## A computational survey of mean nearest-neighbour distance, density and band gap in crystals of space group Pn-3m

The table lists the mean nearest-neighbour distance, density and band gap of 8 crystals of space group Pn-3m, calculated at the r2SCAN+D3(BJ) level with VASP.

| crystal | mean nearest-neighbour distance (Å) | density (g/cm³) | band gap (eV) |
|---|---|---|---|
| In2O | 2.1690 | 6.49 | 0.0 |
| Ag2O3 | 2.1671 | 6.99 | 0.0 |
| Ag2O | 2.0474 | 7.28 | 0.3 |
| Cu2O3 | 2.0049 | 5.86 | 0.0 |
| Li2O3 | 1.9056 | 2.41 | 0.0 |
| Cu2O | 1.8353 | 6.24 | 0.8 |
| Li2O | 1.7850 | 1.42 | 3.3 |
| SiC2N4 | 1.2687 | 1.23 | 4.8 |

With some exceptions, the crystals with a larger band gap show a smaller mean nearest-neighbour distance. One departure from the trend concerns Ag2O and Li2O3: the band gap of Ag2O is larger (0.3 eV versus 0.0 eV), yet its mean nearest-neighbour distance (2.0474 Å) is larger than that of Li2O3 (1.9056 Å).